The table below lists the band gaps of 13 crystals that contain gallium, as calculated with PBE+D3 in PySCF 2.15.1. Prior to these calculations, the structures had been relaxed using PBE+D3(BJ). No calculation is involved in the mean atomic mass, which is determined by the formula.

| crystal | structure | band gap (eV) | mean atomic mass (u) |
|---|---|---|---|
| LiGaI4 | P-4m2 | 0.0 | 97 |
| Li2AlGaI8 | I-42m | 0.0 | 94 |
| Ga6PN5 | P-6m2 | 0.3 | 43 |
| Ga2TeSe | P3m1 | 0.3 | 87 |
| GaInSe2 | Pm | 0.4 | 86 |
| Ga4Te3S | P3m1 | 0.4 | 87 |
| GaSe | P-6m2 | 0.7 | 74 |
| Ga2In2SeS3 | P3m1 | 0.8 | 68 |
| GaInS2 | P-6m2 | 1.0 | 62 |
| GaInS2 | Pm | 1.0 | 62 |
| Ga2SeS | P3m1 | 1.1 | 63 |
| Ga4SeS3 | P3m1 | 1.3 | 57 |
| GaS | P6_3/mmc | 1.6 | 51 |

The 7 crystals that contain sulfur have a mean band gap of 1.0 eV, against 0.3 eV for the rest. When the crystals are compared in pairs, the one with the larger band gap usually has the lower mean atomic mass. This does not hold for Ga2SeS compared with Ga6PN5. With a larger band gap, 1.1 eV versus 0.3 eV, Ga2SeS nonetheless has a higher mean atomic mass, 63 u versus 43 u.